A table of crystals that contain zirconium and their formation energy, density of states near the Fermi level, density and volume per atom

Below you will find 11 crystals that contain zirconium, each with its formation energy, density of states near the Fermi level, density and volume per atom. These numbers were calculated, not measured: the method is LAK, and the program is VASP.

| crystal | formation energy (eV/atom) | DOS within 0.2 eV of the Fermi level (states/eV per atom) | density (g/cm³) | volume per atom (Å³) |
|---|---|---|---|---|
| ZrCd (P4/nmm) | -0.088 | 0.57 | 7.20 | 23.5 |
| ZrTiSi2 (Cmmm) | -0.401 | 0.54 | 4.85 | 16.7 |
| ZrAu (P4/nmm) | -0.562 | 0.50 | 11.41 | 21.0 |
| ZrGa3Ir4 (Im-3m) | -0.575 | 0.64 | 14.47 | 15.3 |
| ZrTa2C3 (P-3m1) | -0.807 | 0.27 | 11.35 | 11.9 |
| Zr5C2N3 (P-6m2) | -0.975 | 0.45 | 6.59 | 13.2 |
| ZrSe (NiAs type) | -1.276 | 0.39 | 6.82 | 20.7 |
| ZrN (WC type) | -1.444 | 0.76 | 6.88 | 12.7 |
| Zr2HfCN2 (P3m1) | -1.607 | 0.28 | 8.88 | 12.5 |
| ZrN (rock salt) | -1.831 | 0.33 | 7.05 | 12.4 |
| Sc3ZrN4 (Pm-3m) | -2.075 | 0.14 | 4.95 | 11.8 |

As a general tendency, the formation energy is higher where the volume per atom is larger. ZrN (WC type) and ZrTa2C3 go against this. With 12.7 Å³, ZrN (WC type) has the larger volume per atom (for ZrTa2C3 it is 11.9 Å³), but the formation energy of ZrN (WC type), -1.444 eV/atom, is lower than that of ZrTa2C3, -0.807 eV/atom. ZrTa2C3 and Sc3ZrN4 are close in volume per atom, 11.9 Å³ against 11.8 Å³, yet they differ clearly in formation energy, -0.807 eV/atom against -2.075 eV/atom. Of all the crystals in the table, ZrCd has the highest formation energy, -0.088 eV/atom, and Sc3ZrN4 has the lowest, -2.075 eV/atom.